The table below lists the formation energy and mean nearest-neighbour distance of 18 crystals that contain nitrogen, calculated with PET-OMat-S in UPET. The mean atomic mass is not a product of the calculations. It is fixed by the chemical formula.

```
crystal	structure	formation energy (eV/atom)	mean atomic mass (u)	mean nearest-neighbour distance (Å)
Ta2Nb2CN2	Pmm2	-0.84	84.0	2.184
Hf2CN	Cm	-1.47	95.7	2.278
Mg4SiSn3N8	P3m1	-0.45	37.1	1.958
VRu2N3	P-6	0.09	49.2	1.976
ScGa2B3N6	P3m1	-0.55	25.1	1.705
YScInN3	C2/m	-1.13	48.5	2.272
ZrHf2Nb2N5	R3m	-1.49	70.4	2.234
ScGa3N4	Pm	-0.77	38.8	1.979
W2Mo3N5	P-6m2	-0.33	72.6	2.179
AlInAs2N4	P-4m2	0.26	43.5	2.067
Al2GaSb2N	P3m1	0.08	63.5	2.318
Si2GeN4	Cc	-0.72	26.4	1.762
Al2In4As3N3	P3m1	-0.07	65.0	2.240
Zr4TiN5	C2/m	-1.78	48.3	2.235
Nb2CN	Imma	-0.76	53.0	2.194
HfW5N6	P-31m	-0.48	98.5	2.205
La3YN4	Pm-3m	-1.42	70.2	2.609
Sc2Ga3BN6	Cm	-0.80	32.8	1.861
```

La3YN4 shows the largest mean nearest-neighbour distance, 2.609 Å, whereas ScGa2B3N6 shows the smallest, 1.705 Å. In most cases, a crystal with a larger mean nearest-neighbour distance also has a higher mean atomic mass. The tendency does not hold for YScInN3 and W2Mo3N5. Although the mean nearest-neighbour distance of YScInN3 is larger (2.272 Å, compared with 2.179 Å), its mean atomic mass of 48.5 u is lower than the 72.6 u of W2Mo3N5. A similar mean nearest-neighbour distance does not imply a similar mean atomic mass: Hf2CN (2.278 Å) and YScInN3 (2.272 Å) have values of the mean atomic mass of 95.7 u and 48.5 u.